Results for crystals with the rock-salt structure: lattice parameter a and bulk modulus

The table lists the lattice parameter a and bulk modulus of 16 crystals with the rock-salt structure, calculated with PBEsol in GPAW.

```
crystal,a (Å),bulk modulus (GPa)
RbCl,6.53,16.99
AgCl,5.45,57.88
AgBr,5.68,52.43
CdS,5.39,85.40
AgI,6.00,46.98
KF,5.30,33.88
SiC,4.04,257.26
MgS,5.18,78.99
SnC,4.73,149.71
MgTe,5.90,50.22
RhTe,5.39,137.49
AuS,5.20,125.39
GaAs,5.32,86.07
ScTe,5.80,71.61
TiAs,5.13,129.07
YP,5.60,92.26
```

In the table, the highest bulk modulus belongs to SiC (257.26 GPa) and the lowest bulk modulus to RbCl (16.99 GPa). Crystals with a higher bulk modulus tend to have a smaller lattice parameter a. A counterexample is ScTe, whose bulk modulus of 71.61 GPa is higher than the 33.88 GPa of KF, while its lattice parameter a, 5.80 Å, is larger than the 5.30 Å found for KF. The series AgCl 57.88 GPa, AgBr 52.43 GPa, AgI 46.98 GPa changes one element down a group, and the bulk modulus decreases at each step.